## Elastic constant C44, mean nearest-neighbour distance, minimum direct gap and bulk modulus of crystals that contain selenium

For 9 crystals that contain selenium, the elastic constant C44, mean nearest-neighbour distance, minimum direct gap and bulk modulus given below were obtained from r2SCAN+D4 calculations carried out in VASP.

\begin{tabular}{lrrrrr}
\hline
crystal & structure & C44 (GPa) & mean nearest-neighbour distance (Å) & minimum direct gap (eV) & bulk modulus (GPa) \\
\hline
CsKSe & half-Heusler & 3 & 3.5095 & 2.636 & 15.30 \\
K4SeS & R-3m & 10 & 3.2214 & 2.653 & 19.46 \\
Mg4Te3Se & P3m1 & 12 & 2.6970 & 2.656 & 41.08 \\
MgHgSe2 & P3m1 & 12 & 2.5976 & 0.691 & 51.04 \\
Bi2Se3 & R-3m & 17 & 2.8978 & 0.665 & 32.21 \\
CdSe & zinc blende & 22 & 2.6480 & 1.050 & 53.64 \\
MgSe & zinc blende & 26 & 2.5635 & 3.383 & 51.30 \\
ZnSe & zinc blende & 37 & 2.4432 & 1.925 & 67.03 \\
BeSe & zinc blende & 71 & 2.2299 & 5.098 & 81.69 \\
\hline
\end{tabular}

- The bulk modulus ranges from 15.30 GPa for CsKSe to 81.69 GPa for BeSe.
- A larger mean nearest-neighbour distance is, for most entries, accompanied by a lower bulk modulus.
- The trend does not hold for CdSe and MgHgSe2. Although the mean nearest-neighbour distance of CdSe, 2.6480 Å, is larger than that of MgHgSe2, 2.5976 Å, the bulk modulus of CdSe (53.64 GPa) is higher than that of MgHgSe2 (51.04 GPa).